The table lists the mean nearest-neighbour distance, Poisson's ratio and Young's modulus of 14 crystals of space group Pm, calculated with rVV10 in the unnamed code.

```
crystal     mean nearest-neighbour distance (Å)  Poisson's ratio  Young's modulus (GPa)
Ag2C2SN2O                                  1.49            0.402                     10
ReMoSeS3                                   2.44            0.261                     71
TaNbMo2S8                                  2.46            0.254                     82
Al4Si4Te3S                                 2.47            0.254                     51
As3PSe6                                    2.50            0.253                     47
Th2SeS5                                    2.54            0.317                     38
Ga4Te3Se                                   2.57            0.265                     38
Th2Se3S3                                   2.59            0.301                     41
Ge3SnTeSe3                                 2.66            0.292                     34
Sn4TeSeS2                                  2.74            0.278                     38
Ge4Te3S                                    2.74            0.265                     47
BiSb3Se4S2                                 2.83            0.249                     55
Bi3SbSe4S2                                 2.88            0.258                     55
BiSb3Te6                                   3.08            0.255                     50
```

No clear link between the mean nearest-neighbour distance and the Poisson's ratio can be seen here.